Below are 7 point defects in crystals that contain magnesium. For each one the table gives the maximum atomic spin moment and maximum gap near the Fermi level, as calculated with HSE06 in VASP. Structure relaxation was done separately, with PBE, ahead of the calculations reported here.

| crystal | crystal structure | defect | max. spin moment of an atom (μB) | max. gap near the Fermi level (eV) |
|---|---|---|---|---|
| Mg2ZnCd3Te6 | C222 | 8.33% Sb | 0.3 | 1.2 |
| MgZnCd2Te4 | I-4 | Al-doped, cell of 32 atoms | 0.1 | 1.4 |
| Mg3ZnO4 | Pm-3m | 12.5% N | 0.4 | 2.0 |
| MgZn5S6 | Cm | Cu-doped, cell of 36 atoms | 0.5 | 2.3 |
| MgTe | wurtzite | Li interstitial, cell of 37 atoms | 0.0 | 2.7 |
| MgAlGaO4 | Imma | Ga vacancy, cell of 27 atoms | 0.4 | 3.4 |
| Mg3Al2N4 | C2/c | 8.33% Na | 0.1 | 3.5 |

In this table, maximum gap near the Fermi level and maximum atomic spin moment show no clear relation to each other. On average, the maximum gap near the Fermi level is 1.7 eV for the 4 crystals that contain zinc, and 3.2 eV for the others. For maximum gap near the Fermi level, the extremes are Mg3Al2N4 with 8.33% Na (3.5 eV), with the largest value, and Mg2ZnCd3Te6 with 8.33% Sb (1.2 eV), with the smallest value.